This entry covers 10 crystals of space group P-6m2. Their mean nearest-neighbour distance and formation energy come from PBEsol calculations run in GPAW.

```
crystal      mean nearest-neighbour distance (Å)  formation energy (eV/atom)
VMoB4                                       1.90                       -0.58
W2MoC3                                      2.19                       -0.24
ZrCo6Si2Ge4                                 2.40                       -0.51
ZnCu6Ge                                     2.56                       -0.06
NiSbTe2S2                                   2.61                        0.01
Na6AsN                                      2.65                        0.01
CuAu2Sn3                                    2.70                       -0.18
MgZn7                                       2.72                        0.00
In2SbAs                                     2.90                        0.01
Ag3Au3Sb2                                   2.94                        0.01
```

The mean nearest-neighbour distance mostly rises along with the formation energy. NiSbTe2S2 does not fit this tendency. Its formation energy is higher than that of MgZn7 (0.01 eV/atom against 0.00 eV/atom), yet its mean nearest-neighbour distance is smaller (2.61 Å against 2.72 Å). For the 3 crystals that contain antimony, the mean formation energy is 0.01 eV/atom, while the other crystals average -0.22 eV/atom.